Listed are 9 point defects in crystals that contain tantalum with their gap between filled and empty levels and maximum shift of a host atom, as calculated in the unnamed code with PBE.

```
crystal    crystal structure                                                                  defect  gap between filled and empty levels (eV)  max. shift of a host atom (Å)
TaRuSb          half-Heusler                                     Sb-on-Ru antisite, cell of 24 atoms                                      0.00                            0.2
TaInO4                  P2/c                     O vacancy (next to 1 In and 2 Ta), cell of 23 atoms                                      2.15                            0.7
TaNbAl2O8               Pnc2                                            Ta vacancy, cell of 47 atoms                                      0.10                            0.3
LuScTa2O8                 C2                              Ta vacancy (site 1 of 2), cell of 23 atoms                                      0.00                            0.4
Li2TaNbO6                 R3                               O vacancy (site 2 of 2), cell of 39 atoms                                      0.46                            0.1
Lu2TaNbO8                 P2                               O vacancy (site 4 of 4), cell of 23 atoms                                      0.75                            0.2
TaNbC                   C2/m  C vacancy, +1.5% biaxial strain in the (11-20) plane, cell of 23 atoms                                      0.00                            0.1
YTaO4                   P2_1                                        Y interstitial, cell of 25 atoms                                      0.26                            0.5
TaAsBr                     –                                     Br vacancy, sheet, cell of 35 atoms                                      0.00                            1.2
```

Of the crystals listed, 4 contain niobium. Their mean maximum shift of a host atom was 0.2 Å, that of the others 0.6 Å. Across these crystals, the maximum shift of a host atom showed no clear dependence on the gap between filled and empty levels.